# Table of band gaps for crystals of two elements

This table collects calculated values of band gaps for 7 crystals of two elements. The calculations used G0W0@PBE as implemented in VASP 6.6.1. Before these calculations, the structures were relaxed with r2SCAN+rVV10. The formula alone fixes the mean atomic mass listed in the table.

\begin{tabular}{lrr}
\hline
crystal & band gap (eV) & mean atomic mass (u) \\
\hline
BN (P6\_3/mmc) & 5.1 & 12.41 \\
SiH (P-3m1) & 3.0 & 14.55 \\
CO2 (rutile) & 10.4 & 14.67 \\
AlN (P6\_3/mmc) & 3.4 & 20.49 \\
GaN (P6\_3/mmc) & 2.5 & 41.87 \\
PbO (P4/nmm) & 1.8 & 111.60 \\
PbSe (rock salt) & 0.7 & 143.09 \\
\hline
\end{tabular}

On the whole, the crystals with the higher mean atomic mass are those with the smaller band gap. One exception is CO2. Its mean atomic mass of 14.67 u exceeds the 12.41 u of BN, but its band gap (10.4 eV) is larger than that of BN (5.1 eV).